Outward shift of the neighbours and density of states near the Fermi level of germanium vacancies, calculated values

Calculations with r2SCAN in the unnamed code supply the outward shift of the neighbours and density of states near the Fermi level of the 9 germanium vacancies shown below.

| crystal | crystal structure | defect | mean outward shift of neighbours (Å) | DOS within 0.4 eV of the Fermi level (states/eV per atom) |
|---|---|---|---|---|
| Ta3Ge | Pm-3n | Ge vacancy, cell of 31 atoms | 0.027 | 0.920 |
| Ti6SiGe2 | P-62m | Ge vacancy, cell of 53 atoms | -0.034 | 0.710 |
| Ta2SiGe | Pmm2 | Ge vacancy, cell of 31 atoms | -0.053 | 0.416 |
| TiPdGe | P-62m | Ge vacancy (next to 3 Pd and 6 Ti), cell of 26 atoms | -0.057 | 0.616 |
| RhGe | P2_13 | Ge vacancy, cell of 31 atoms | -0.063 | 0.489 |
| TiNbSiGe | Cm | Ge vacancy, cell of 31 atoms | -0.086 | 0.524 |
| W5Ge3 | P6_3/mcm | Ge vacancy, cell of 31 atoms | -0.115 | 0.607 |
| Si3Ge4C | R3m | Ge vacancy (site 4 of 4), cell of 31 atoms | -0.181 | 0.167 |
| GePb2 | I-4m2 | Ge vacancy, cell of 29 atoms | -0.512 | 0.336 |

At the upper end of the range in density of states near the Fermi level stands the Ge vacancy in Ta3Ge, with 0.920 states/eV per atom. At the lower end stands the Ge vacancy in Si3Ge4C, with 0.167 states/eV per atom. As a rule, the outward shift of the neighbours and the density of states near the Fermi level rise together in this table, although individual crystals may depart from this. Compare the Ge vacancy in Ta2SiGe and the Ge vacancy in W5Ge3: the outward shift of the neighbours is larger for the Ge vacancy in Ta2SiGe (-0.053 Å against -0.115 Å), whereas the density of states near the Fermi level of the Ge vacancy in Ta2SiGe is lower (0.416 states/eV per atom against 0.607 states/eV per atom). This does not follow the tendency.